Calculated values of work function, density of states near the Fermi level and surface energy for films that contain palladium

Calculations with PBEsol, performed in VASP, yield the work function, density of states near the Fermi level and surface energy of the 15 films that contain palladium listed below.

| crystal | crystal structure | film | work function (eV) | DOS within 0.2 eV of the Fermi level (states/eV per atom) | surface energy (J/m²) |
|---|---|---|---|---|---|
| Pd2Pt(0001) | P-3m1 | 13.5 Å | 5.36 | 1.96 | 1.8 |
| PdRu3(111) | Cu3Au type | 8.7 Å | 5.16 | 1.53 | 2.5 |
| Co2NiPd(110) | Pmmm | 4.2 Å | 5.16 | 1.25 | 2.0 |
| PdSe(11-20) | NiAs type | 5.7 Å | 4.98 | 0.52 | 0.6 |
| CoNi2Pd2(110) | I4mm | 5.6 Å | 4.95 | 1.58 | 2.2 |
| Co4Pd3(100) | C2/m | 5.2 Å | 4.76 | 1.26 | 2.3 |
| CoNiPd(11-20) | P3m1 | 5.2 Å | 4.64 | 1.23 | 2.2 |
| Pd2SiGe(100) | Pmn2_1 | 5.2 Å | 4.61 | 0.38 | 1.4 |
| PdSi(001) | Pnma | 6.1 Å | 4.58 | 0.46 | 1.8 |
| LuPd3(111) | Cu3Au type | 6.9 Å | 4.43 | 0.56 | 1.7 |
| In2Pd(010) | I4/mmm | 3.7 Å | 3.82 | 0.51 | 0.8 |
| LiPd2Bi(110) | Heusler | 4.6 Å | 3.73 | 0.41 | 0.7 |
| Li4NiPdAs4(100) | C2/m | 18.9 Å | 3.38 | 0.20 | 0.3 |
| YNbPd(110) | I4mm | 9.1 Å | 3.36 | 1.07 | 1.4 |
| Sr2AlPd2(100) | Fdd2 | 7.7 Å | 3.01 | 0.71 | 1.0 |

A higher surface energy goes, as a rule, with a higher density of states near the Fermi level. A counterexample is provided by Pd2SiGe(100) and PdSe(11-20). The surface energy is 1.4 J/m² for Pd2SiGe(100) and 0.6 J/m² for PdSe(11-20), so that of Pd2SiGe(100) is higher. The density of states near the Fermi level is 0.38 states/eV per atom for Pd2SiGe(100) and 0.52 states/eV per atom for PdSe(11-20), so that of Pd2SiGe(100) is lower.

Another case of this kind concerns PdSi(001) and Sr2AlPd2(100). Although the surface energy of PdSi(001) (1.8 J/m²) is higher than that of Sr2AlPd2(100) (1.0 J/m²), the density of states near the Fermi level of PdSi(001), 0.46 states/eV per atom, is lower than the 0.71 states/eV per atom found for Sr2AlPd2(100). A mean surface energy of 2.2 J/m² is found for the 4 crystals that contain cobalt, and one of 1.3 J/m² for the rest.